# Point defects in crystals that contain gallium compared by outward shift of the neighbours and maximum shift of a host atom

Calculations with PBE in GPAW provided the outward shift of the neighbours and maximum shift of a host atom of 11 point defects in crystals that contain gallium, which are summarized in the table below.

| crystal | crystal structure | defect | mean outward shift of neighbours (Å) | max. shift of a host atom (Å) |
|---|---|---|---|---|
| AlGa2Sb2As | Cm | As-on-Sb antisite (site 1 of 4), cell of 36 atoms | -0.13 | 0.15 |
| AlGaCu2S4 | P-3m1 | Al vacancy, cell of 31 atoms | 0.08 | 0.41 |
| GaSe | – | Se-on-Ga antisite, sheet, cell of 36 atoms | 0.21 | 0.25 |
| Al8GaInAs10 | Cm | Al vacancy (site 3 of 8), cell of 39 atoms | -0.13 | 0.22 |
| Ga4As3P | R3m | P vacancy, cell of 31 atoms | -0.09 | 0.46 |
| AlGa2InAs4 | Pm | As vacancy (next to 3 Ga and 1 In), cell of 31 atoms | -0.18 | 0.95 |
| Ga2SeS | – | S-on-Se antisite, sheet, cell of 32 atoms | -0.03 | 0.04 |
| Ga3InAs4 | P-43m | Ga vacancy, cell of 31 atoms | -0.21 | 0.25 |
| AlGa3Bi2As2 | P3m1 | Al-on-Ga antisite (site 2 of 3), cell of 32 atoms | -0.01 | 0.02 |
| YGa5Co | P4/mmm | Y vacancy, cell of 27 atoms | -0.13 | 0.16 |
| Al3Ga5As8 | P3m1 | As-on-Al antisite (site 3 of 3), cell of 48 atoms | 0.14 | 0.16 |

No clear connection between the outward shift of the neighbours and the maximum shift of a host atom can be seen in these data.